The ionisation energy and electron affinity of films that contain gallium compared

Here we look at 16 films that contain gallium. Their ionisation energy and electron affinity, given in the table, come from calculations with HSE06@PBE carried out in GPAW 26.7.0. The calculations were done on structures relaxed beforehand with a separate method, PBE.

| crystal | crystal structure | film | ionisation energy (eV) | electron affinity (eV) |
|---|---|---|---|---|
| GaAlN2(11-20) | P3m1 | 7.9 Å | 6.571 | 3.3 |
| Al4GaAsP4(010) | Cm | 3.9 Å | 6.324 | 3.4 |
| GaP(10-10) | wurtzite | 6.7 Å | 5.778 | 3.5 |
| AlGaIn2P4(11-20) | P3m1 | 8.1 Å | 5.934 | 3.5 |
| GaInAsP(010) | Pmc2_1 | 7.2 Å | 5.238 | 3.6 |
| AlGaO3(100) | C2/m | 6.0 Å | 8.557 | 3.8 |
| Al2GaP2N(100) | I-4m2 | 7.3 Å | 5.497 | 3.8 |
| GaPSe4(100) | I-4 | 6.0 Å | 6.387 | 3.9 |
| Al2GaInN4(11-20) | P3m1 | 8.1 Å | 6.205 | 3.9 |
| Ga2SbAs(110) | – | 9 Å, As at the surface | 5.005 | 4.0 |
| Al10Ga5Sb6As9(100) | – | 10 Å, Sb at the surface | 5.014 | 4.1 |
| AlGaInN3(11-20) | P3m1 | 8.2 Å | 6.086 | 4.2 |
| AlGaIn2N4(010) | Cm | 8.4 Å | 6.202 | 4.3 |
| AlGaS3(100) | C2/m | 15.1 Å | 6.922 | 4.3 |
| Al2GaP3(11-20) | P3m1 | 5.8 Å | 6.082 | 4.9 |
| Ga2InN3(010) | Imm2 | 15.0 Å | 6.615 | 4.9 |

Of all the crystals in the table, AlGaO3(100) has the highest ionisation energy, 8.557 eV, and Ga2SbAs(110) the lowest, 5.005 eV. If we compare the electron affinity with the ionisation energy, no clear pattern emerges from these crystals. Averaging the ionisation energy over the 4 crystals that contain arsenic gives 5.395 eV, compared with 6.403 eV for the rest.